The table lists 12 point defects in crystals that contain selenium with their distance to the site's neighbours and change in volume per atom. All values were calculated with PET-OMat-S+D3(BJ) in UPET 0.3.1.

| crystal | crystal structure | defect | mean distance to neighbours (Å) | change in volume (%) |
|---|---|---|---|---|
| Se | P3_221 | 5.56% P | 2.316 | −4.170 |
| Cd4SeS3 | R3m | N-doped, cell of 32 atoms | 2.190 | −2.398 |
| Hf2TiSe3S3 | P3m1 | 8.33% P | 2.553 | −0.552 |
| MoSeS | P6_3mc | P-doped, cell of 24 atoms | 2.434 | −0.449 |
| BiSb3Te5Se | R3m | Pb-doped, cell of 40 atoms | 3.172 | −0.423 |
| ZrSn2SeS5 | P3m1 | P-doped, cell of 36 atoms | 2.592 | −0.366 |
| Hf3Se2S4 | P-3m1 | 6.25% As | 2.672 | 0.257 |
| TiSnSeS3 | P3m1 | Br-doped, cell of 24 atoms | 2.699 | 1.356 |
| GaCuSe2 | I-42d | 12.5% Hf | 2.535 | 1.481 |
| In4Te2SeS | P3m1 | Br-doped, cell of 32 atoms | 2.879 | 2.138 |
| Ga3InSeS3 | P3m1 | Bi-doped, cell of 32 atoms | 2.715 | 2.186 |
| WMoSe3S | P3m1 | Sb-doped, cell of 36 atoms | 2.682 | 2.212 |

Sb-doped WMoSe3S has the largest change in volume per atom in the table, at 2.212 %. Se with 5.56% P has the smallest change in volume per atom, at −4.170 %. Here change in volume per atom and distance to the site's neighbours mostly rise together. A larger change in volume per atom usually comes with a larger distance to the site's neighbours. GaCuSe2 with 12.5% Hf and Pb-doped BiSb3Te5Se break the pattern. With 1.481 % against −0.423 %, GaCuSe2 with 12.5% Hf has the larger change in volume per atom. Its distance to the site's neighbours of 2.535 Å is smaller than the 3.172 Å of Pb-doped BiSb3Te5Se.